For 7 films with (110) faces, band gap and electron affinity were calculated with PBE+D3(BJ) in Quantum ESPRESSO and are tabulated below. The underlying crystal structures were obtained by relaxation with PBE.

\begin{tabular}{lrrrr}
\hline
crystal & crystal structure & film & band gap (eV) & electron affinity (eV) \\
\hline
RbNaHI(110) & P4mm & 6.1 Å & 3.190 & 1.39 \\
MgO(110) & rock salt & 6.0 Å & 1.974 & 2.77 \\
NaCl(110) & rock salt & 4.0 Å & 4.498 & 2.05 \\
SiC(110) & zinc blende & 6.2 Å, H-capped & 2.461 & 2.70 \\
K4Na2Te3(110) & – & 8 Å, K at the surface & 1.778 & 1.77 \\
Ge6Sb2N4O3(110) & – & 9 Å, Sb at the surface & 0.426 & 4.38 \\
CdO(110) & zinc blende & 14.6 Å & 0.351 & 5.31 \\
\hline
\end{tabular}

Extremes of band gap: NaCl(110) at 4.498 eV and CdO(110) at 0.351 eV. A larger band gap tends to go with a smaller electron affinity. An exception is SiC(110): its band gap is larger than that of K4Na2Te3(110) (2.461 eV against 1.778 eV), yet its electron affinity is larger (2.70 eV against 1.77 eV).